Crystals of space group P3_121: band gaps

Here we collect the band gaps of 12 crystals of space group P3_121. The values come from calculations with HSE06@PBE, run in GPAW 26.7.0. Before these calculations, the structures were relaxed with a different method, PBEsol. The mean atomic mass is set by the formula of each crystal. The calculations do not affect it.

| crystal | mean atomic mass (u) | band gap (eV) |
|---|---|---|
| HgSe | 140 | 1.024 |
| GeSe2 | 77 | 1.728 |
| AlBiO4 | 50 | 2.814 |
| InSbO4 | 50 | 3.329 |
| AlSbO4 | 35 | 4.510 |
| AlAsO4 | 28 | 6.000 |
| HfO2 | 70 | 6.028 |
| GaPO4 | 27 | 6.568 |
| AlPO4 | 20 | 7.614 |
| AlNO4 | 17 | 7.770 |
| B2O3 | 14 | 8.524 |
| CO2 | 15 | 8.558 |

The mean atomic mass tends to fall as the band gap rises. When the band gap is larger, the mean atomic mass is mostly lower. An exception is HfO2. Its band gap of 6.028 eV is larger than the 4.510 eV of AlSbO4. Its mean atomic mass of 70 u is higher than the 35 u of AlSbO4. Along AlNO4 7.770 eV, AlPO4 7.614 eV, AlAsO4 6.000 eV, AlSbO4 4.510 eV, AlBiO4 2.814 eV, only one element is replaced, each time by the next one down its group. Each step lowers the band gap. CO2 has the largest band gap in the table, 8.558 eV. HgSe has the smallest, 1.024 eV.